# Substitution energy and maximum gap near the Fermi level across antimony-doped crystals

For 6 antimony-doped crystals, I ran r2SCAN calculations in VASP 6.6.1 and collected the substitution energy and maximum gap near the Fermi level in the table below.

```
crystal     crystal structure                      defect  substitution energy (eV)  max. gap near the Fermi level (eV)
SiSn              zinc blende  Sb-doped, cell of 32 atoms                     0.974                                 0.5
Mg2Hg2SeS3               Fmm2  Sb-doped, cell of 32 atoms                     2.746                                 0.6
InP               zinc blende  Sb-doped, cell of 32 atoms                     2.432                                 0.5
MgCu2SiSe4             Pmn2_1  Sb-doped, cell of 32 atoms                     2.066                                 0.8
SiGeO4                   Cmmm  Sb-doped, cell of 24 atoms                     3.959                                 2.6
In2AsP                 Pmn2_1  Sb-doped, cell of 32 atoms                     0.537                                 0.5
```

Averaged over the 3 entries that contain silicon, the maximum gap near the Fermi level is 1.3 eV. The remaining crystals average 0.5 eV. There is a tendency for the maximum gap near the Fermi level to be larger where the substitution energy is higher. An exception to this is Sb-doped Mg2Hg2SeS3 compared with Sb-doped MgCu2SiSe4. Its substitution energy is higher (2.746 eV against 2.066 eV), and still its maximum gap near the Fermi level (0.6 eV) is smaller than that of Sb-doped MgCu2SiSe4 (0.8 eV).

Defects are taken as neutral, and atoms removed or added are exchanged with the pure elements.